This page lists the electron affinity, ionisation energy and minimum direct gap of 10 films that contain lead. I calculated all values with HSE06 in VASP. Before these calculations, the structures had been relaxed with PBE.

| crystal | crystal structure | film | electron affinity (eV) | ionisation energy (eV) | minimum direct gap (eV) |
|---|---|---|---|---|---|
| YPb2BiP2S2(110) | – | 12 Å, Bi at the surface | 3.6 | 3.771 | 0.45 |
| PbS(001) | rock salt | 15.0 Å | 3.4 | 4.784 | 1.39 |
| Pb5Te2Se3(100) | C2/m | 19.4 Å | 4.0 | 5.029 | 1.03 |
| SnPbSe2(100) | P4/nmm | 4.3 Å | 3.3 | 5.134 | 2.00 |
| PbSe(110) | rock salt | 8.8 Å | 3.4 | 5.149 | 1.80 |
| CdPbTeSe(11-20) | R3m | 8.7 Å | 3.2 | 5.546 | 2.46 |
| MgPbTeSe(11-20) | R3m | 4.3 Å | 3.1 | 5.705 | 2.88 |
| Pb2ClOF(110) | Cmme | 8.0 Å | 2.7 | 6.221 | 3.56 |
| HfPbS3(010) | Pnma | 7.6 Å | 4.1 | 6.838 | 2.76 |
| PbF2(111) | fluorite | 10.4 Å | 2.1 | 7.732 | 5.69 |

The largest electron affinity in the table belongs to HfPbS3(010) (4.1 eV), the smallest to PbF2(111) (2.1 eV). As a rule, the larger the minimum direct gap, the smaller the electron affinity, although the trend is not strict. One case against the trend: for HfPbS3(010) the minimum direct gap is 2.76 eV and the electron affinity is 4.1 eV, for PbS(001) the minimum direct gap is 1.39 eV and the electron affinity is 3.4 eV. The larger minimum direct gap here comes with the larger electron affinity. For the crystals that contain sulfur, 3 in all, the electron affinity averages 3.7 eV. For the remaining ones it averages 3.1 eV.